### Worked example: volumes per atom of crystals that contain lead

For 7 crystals that contain lead, the volumes per atom are given in the following table. The values were obtained from calculations with PBE in VASP. No calculation is needed for the mean atomic mass, since it follows from the formula of each crystal.

| crystal | volume per atom (Å³) | mean atomic mass (u) |
|---|---|---|
| SrPb2 (I4/mmm) | 34.4 | 167 |
| PbTe3 (P6_3/mmc) | 30.7 | 148 |
| PbI3 (P6/mmm) | 43.5 | 147 |
| LiPb2 (P-3m1) | 27.4 | 140 |
| ScPb (WC type) | 25.8 | 126 |
| PbH2 (P4/nmm) | 13.8 | 70 |
| CaPb2F6 (Immm) | 16.6 | 63 |

In general, the mean atomic mass tends to be higher where the volume per atom is larger. This is a tendency, not a strict rule. Not all crystals follow the trend, as PbI3 and SrPb2 show. The volume per atom is larger for PbI3 (43.5 Å³ versus 34.4 Å³), but the mean atomic mass of PbI3, 147 u, is lower than that of SrPb2, 167 u. Of all crystals in the table, PbI3 has the largest volume per atom, 43.5 Å³, while PbH2 has the smallest volume per atom, 13.8 Å³.